Below are the volume per atom, elastic constant C13 and elastic constant C12 of 8 crystals that contain aluminium. The values are results of GFN1-xTB calculations carried out with tblite 0.8.0.

```
crystal,volume per atom (Å³),C13 (GPa),C12 (GPa)
Al8AsP7 (R3),19.79,43.78,38.91
GaAl3As4 (P3m1),22.23,35.05,50.09
Al2GaInP4 (R3m),22.73,41.00,48.58
Al5In2P7 (I-4m2),22.85,56.04,36.23
Al2InAs2P (I-4m2),23.26,55.02,40.74
Al3In2P5 (R3m),23.37,41.98,48.43
AlGa2In3P6 (P3m1),24.03,41.59,49.52
Al2Ga4SbAs5 (P3m1),24.06,31.75,59.35
```

Al2Ga4SbAs5 has the highest elastic constant C12 (59.35 GPa) and Al5In2P7 the lowest (36.23 GPa). A higher elastic constant C13 usually goes together with a lower elastic constant C12 in this table.

Al2InAs2P has a higher elastic constant C13 than Al8AsP7 (55.02 GPa against 43.78 GPa), but its elastic constant C12 is higher (40.74 GPa against 38.91 GPa). The 4 crystals that contain gallium have a mean elastic constant C12 of 51.89 GPa. For the others, the mean is 41.08 GPa.

Not all of these crystals are necessarily possible to make, and this is not shown by calculations of this kind. Some exist only on paper.